Computed formation energy and volume per atom for crystals that contain sulfur

The following table gives calculated formation energy and volume per atom for 19 crystals that contain sulfur. The calculations used PET-MAD-S 1.6 and were carried out in UPET. Whether all of these crystals can be made is not something these calculations show, and a few exist only on paper.

```
crystal,structure,formation energy (eV/atom),volume per atom (Å³)
Cu3SbS4,I-43m,0.2058,17.587
AlGaS3,R-3,-0.9407,17.703
V3Ag2TeS6,P-62m,-0.8576,17.852
LuCuS2,P3m1,-1.5875,19.353
IrSbS,Pmn2_1,-0.5700,19.500
Be4SnSe4S,Imm2,-0.7322,19.546
Ag2S,P4_32_12,-0.1186,20.331
AlAgS2,I-42d,-0.9338,21.275
Zn4TeS3,Cm,-0.8540,21.727
CuBiS2,Pnma,-0.3856,22.054
Ge6Te2SeS3,C2/m,-0.0845,23.039
Zn6Be4Te6Se3S,Pm,-0.6386,23.560
Nb2S5,Cmmm,-0.7579,24.876
Ag3TeC3S2N3,Cm,0.2423,24.965
Ge5Te4S,I4/mmm,-0.0073,25.442
LaS,rock salt,-2.4511,25.598
ZnPbSeS,P6_3mc,-0.6897,25.914
SnPb6S7,R-3m,-0.6664,26.506
NaReS4,I4_1/amd,-0.4915,27.705
```

No clear trend links volume per atom to formation energy in this set of crystals. The largest volume per atom in the table belongs to NaReS4, and the smallest volume per atom belongs to Cu3SbS4. Averaged over the 3 crystals that contain copper, the volume per atom is 19.665 Å³, compared with 22.846 Å³ for the remaining crystals. Cu3SbS4 and AlGaS3 are close in volume per atom, at 17.587 Å³ and 17.703 Å³, while their formation energy differs noticeably: 0.2058 eV/atom for Cu3SbS4, −0.9407 eV/atom for AlGaS3.